The effective electron mass and mean nearest-neighbour distance of crystals that contain lithium

Calculations with r2SCAN in VASP 6.6.1 give the effective electron mass and mean nearest-neighbour distance of the 13 crystals that contain lithium listed below.

| crystal | electron mass (mₑ) | mean nearest-neighbour distance (Å) |
|---|---|---|
| Li2GeSe3 (Imm2) | 0.36 | 2.3965 |
| KLiTa2O6 (Cmmm) | 0.42 | 2.1211 |
| Ba2Li2CS (P-6m2) | 0.36 | 2.6101 |
| RbKLiInCl6 (F-43m) | 0.55 | 2.7294 |
| Li8SnPbO8 (Amm2) | 0.60 | 1.9470 |
| CsLiAu2Cl6 (I-4m2) | 0.17 | 2.6024 |
| Li3As (P6_3/mmc) | 0.30 | 2.5347 |
| Li4GeCO6 (C2) | 1.37 | 1.6409 |
| BaLiAs (P-6m2) | 0.20 | 2.9080 |
| NaLiHf4Bi2O12 (Pm) | 0.88 | 2.1074 |
| LiInSe2 (I-42d) | 0.25 | 2.5664 |
| KLiSnN2 (P-4m2) | 0.22 | 2.2457 |
| Li5PS4Cl2 (Amm2) | 1.18 | 2.2190 |

Crystals with a larger effective electron mass mostly have a smaller mean nearest-neighbour distance. The tendency does not hold for RbKLiInCl6 and KLiSnN2. The effective electron mass of RbKLiInCl6 is larger (0.55 mₑ against 0.22 mₑ), but its mean nearest-neighbour distance is larger (2.7294 Å against 2.2457 Å).

Among the 4 crystals that contain oxygen, the mean effective electron mass is 0.82 mₑ. The other crystals give a mean of 0.40 mₑ. Li4GeCO6 has the largest effective electron mass in the table, 1.37 mₑ, and CsLiAu2Cl6 has the smallest, at 0.17 mₑ.